### Calculated defect formation energy and outward shift of the neighbours of point defects in crystals that contain niobium

The table gives the defect formation energy and outward shift of the neighbours of 10 point defects in crystals that contain niobium, all of which I computed at the PBE+D3(BJ) level using VASP.

| crystal | crystal structure | defect | defect formation energy (eV) | mean outward shift of neighbours (Å) |
|---|---|---|---|---|
| NbMoSe4 | P-6m2 | Se-on-Nb antisite, cell of 24 atoms | 3.866 | 0.113 |
| Nb4TeSe7 | P3m1 | Te-on-Se antisite (site 2 of 7), cell of 36 atoms | 0.633 | 0.071 |
| Nb3MoSe4S4 | Pm | Se vacancy (site 2 of 4), cell of 23 atoms | 2.817 | 0.054 |
| NbMo3S8 | Pmm2 | Nb-on-Mo antisite (site 3 of 3), cell of 24 atoms | -0.428 | 0.030 |
| NbW3S8 | Pmm2 | Nb-on-W antisite (site 3 of 3), cell of 24 atoms | -0.634 | 0.028 |
| NbWSe2S2 | P3m1 | S-on-Se antisite (next to 3 W), cell of 24 atoms | -0.526 | -0.025 |
| NbMoSe2S2 | P-6m2 | Mo-on-Nb antisite, cell of 24 atoms | 0.509 | -0.036 |
| NbWTeS3 | P3m1 | W-on-Nb antisite, cell of 24 atoms | 0.841 | -0.054 |
| NbPBr | P-6m2 | Nb vacancy (next to 6 Br), −0.75% biaxial strain in the (0001) plane, cell of 23 atoms | 0.730 | -0.127 |
| ScNbSe2S2 | P3m1 | Sc vacancy, cell of 23 atoms | 5.463 | -0.128 |

The Se-on-Nb antisite in NbMoSe4 shows the largest outward shift of the neighbours in the table, 0.113 Å, while the Sc vacancy in ScNbSe2S2 shows the smallest, -0.128 Å. The outward shift of the neighbours does not follow the defect formation energy in any clear way here. Among the crystals, 4 contain molybdenum. Their mean outward shift of the neighbours is 0.040 Å, compared with -0.039 Å for the others. Here the defects carry no charge, and atoms removed or added are exchanged with the pure elements.